All values in the table are calculated. They cover the formation energy and volume per atom of 12 crystals that contain molybdenum and come from SevenNet-l3i5 runs in SevenNet.

| crystal | structure | formation energy (eV/atom) | volume per atom (Å³) |
|---|---|---|---|
| HfVMo2 | P2/m | 0.037 | 16.62 |
| Ti4V2MoN7 | R3m | -1.328 | 9.48 |
| TiMoC2 | R-3m | -0.493 | 10.29 |
| Zr3CrMo2N6 | P3m1 | -0.815 | 11.08 |
| MoSi2C3 | P3m1 | 0.023 | 11.32 |
| Hf3Mo2N5 | Immm | -1.172 | 11.27 |
| ZrTiMo2C4 | C2/m | -0.451 | 11.01 |
| MoGe2 | Pnma | -0.177 | 16.09 |
| Fe5Mo3 | Im-3m | 0.056 | 12.57 |
| TiMoN2 | Pmm2 | -1.010 | 10.21 |
| MnCoMo2Ge2 | P3m1 | -0.103 | 13.77 |
| RuMo7 | Im-3m | 0.017 | 15.75 |

The formation energy ranges from -1.328 eV/atom for Ti4V2MoN7 to 0.056 eV/atom for Fe5Mo3. In most cases a crystal with a higher formation energy also has a larger volume per atom. Compare TiMoC2 and Hf3Mo2N5: -0.493 eV/atom against -1.172 eV/atom for the formation energy, but 10.29 Å³ against 11.27 Å³ for the volume per atom, so the volume per atom of TiMoC2 is smaller despite its higher formation energy.